Using PBEsol in CP2K, I worked out the density and volume per atom for 7 crystals of space group Cmmm, and these calculated values make up the table below. The mean atomic mass is fixed by the formula, so it is not one of the calculated results.

<table>
<tr><th>crystal</th><th>mean atomic mass (u)</th><th>density (g/cm³)</th><th>volume per atom (Å³)</th></tr>
<tr><td>ZrSi</td><td>59.7</td><td>5.583</td><td>17.74</td></tr>
<tr><td>In3Ni2Cu</td><td>87.6</td><td>8.410</td><td>17.29</td></tr>
<tr><td>NbAsF</td><td>62.3</td><td>6.051</td><td>17.09</td></tr>
<tr><td>TiCo2Mo</td><td>65.4</td><td>8.691</td><td>12.50</td></tr>
<tr><td>NbRu3O8</td><td>43.7</td><td>6.716</td><td>10.80</td></tr>
<tr><td>HfSi2SnO8</td><td>40.1</td><td>6.548</td><td>10.17</td></tr>
<tr><td>Si3SnO8</td><td>27.6</td><td>5.063</td><td>9.05</td></tr>
</table>

ZrSi comes out with the largest volume per atom in the table, 17.74 Å³, whilst Si3SnO8 has the smallest volume per atom, 9.05 Å³. The data suggest that the mean atomic mass tends to increase with the volume per atom, even if not every crystal follows this. ZrSi and TiCo2Mo are a case where the tendency fails, since ZrSi has the larger volume per atom (17.74 Å³ compared with 12.50 Å³) but a mean atomic mass that is lower (59.7 u compared with 65.4 u).